**Distance to the site's neighbours, change in volume per atom and maximum gap near the Fermi level for a set of point defects in crystals that contain manganese**

I ran PBE calculations in VASP for 11 point defects in crystals that contain manganese, and the table below gives the distance to the site's neighbours, change in volume per atom and maximum gap near the Fermi level that came out of them.

```
crystal     crystal structure                      defect  mean distance to neighbours (Å)  change in volume (%)  max. gap near the Fermi level (eV)
Nb2MnCoSb2                R3m  Pt-doped, cell of 24 atoms                           2.7152                  2.25                                0.28
MnAl2Te4                I-42m  Pb-doped, cell of 28 atoms                           3.0055                  2.44                                0.29
Ti2MnNiO6                  R3  Cu-doped, cell of 40 atoms                           2.1859                  0.06                                0.30
MnO2                   P4_2nm  Pb-doped, cell of 36 atoms                           2.1123                  4.44                                0.40
K2MnTe2                  Ibam                    12.5% Sb                           2.6733                 -0.23                                0.41
Mn3Zn2O8               P6_3mc  Ag-doped, cell of 26 atoms                           2.1180                  3.29                                0.46
Rb3Mn2Cl7              I4/mmm                     7.14% O                           1.8831                 -4.16                                0.53
MnF2                 P4_2/mnm  Cr-doped, cell of 24 atoms                           2.1450                 -0.42                                0.75
BaMgMnO3                 Imm2  Li-doped, cell of 36 atoms                           2.1632                 -1.13                                0.95
Mg3MnTe4                P-4m2  Cu-doped, cell of 32 atoms                           2.6491                 -1.14                                1.15
NaMnO2                   C2/m  Ti-doped, cell of 32 atoms                           1.9778                 -0.78                                1.20
```

No crystal in the table has a maximum gap near the Fermi level above that of Ti-doped NaMnO2, which is 1.20 eV, or below that of Pt-doped Nb2MnCoSb2, which is 0.28 eV. The maximum gap near the Fermi level and the change in volume per atom broadly run against each other here, so that a larger maximum gap near the Fermi level usually comes with a smaller change in volume per atom. Pb-doped MnO2 and Pt-doped Nb2MnCoSb2 go against the trend. With a maximum gap near the Fermi level of 0.40 eV, Pb-doped MnO2 lies above Pt-doped Nb2MnCoSb2 at 0.28 eV, while its change in volume per atom is larger, at 4.44 % against 2.25 %. Ag-doped Mn3Zn2O8 and Cu-doped Ti2MnNiO6 go against it too, since Ag-doped Mn3Zn2O8 has the larger maximum gap near the Fermi level (0.46 eV against 0.30 eV) and yet its change in volume per atom is larger than that of Cu-doped Ti2MnNiO6 (3.29 % against 0.06 %).